## Calculated volume per atom and density for crystals of space group Cm that contain tin

The table below lists the volume per atom and density of 14 crystals of space group Cm that contain tin, which I calculated with PBEsol in VASP 6.6.1. I derived the mean atomic mass from each formula. It is not an output of the calculations.

```
crystal        volume per atom (Å³)  mean atomic mass (u)  density (g/cm³)
In5Ag4Au2Sn                  20.606                126.52           10.195
Mg3SnO4                      13.355                 31.95            3.973
Hf2Sn2TeS7                   23.838                 78.87            5.494
MgZnSn2O6                    12.116                 42.31            5.799
Si4Sn                        22.631                 46.21            3.391
Sn2Pb3Se3S2                  26.536                116.01            7.259
Si7Ge3Sn2                    22.621                 54.33            3.988
AgSnSb3                      24.338                118.37            8.076
Si4SnC5                      11.302                 29.11            4.277
SiSn2Pb                      32.075                118.18            6.118
Si3Ge2Sn3C4                  16.070                 52.81            5.457
In2CdSnAs3P                  27.384                 89.56            5.431
Si5Ge3Sn4                    26.605                 69.43            4.333
Ge3Sn2TeSe2S2                24.382                 80.50            5.482
```

I find the largest volume per atom for SiSn2Pb, 32.075 Å³, and the smallest volume per atom for Si4SnC5, 11.302 Å³. Crystals with a higher mean atomic mass tend to have a larger volume per atom as well, though not in every case. I find that In5Ag4Au2Sn and Si5Ge3Sn4 break the tendency. In5Ag4Au2Sn has the higher mean atomic mass (126.52 u to 69.43 u), while its volume per atom, 20.606 Å³, is smaller than that of Si5Ge3Sn4, 26.605 Å³.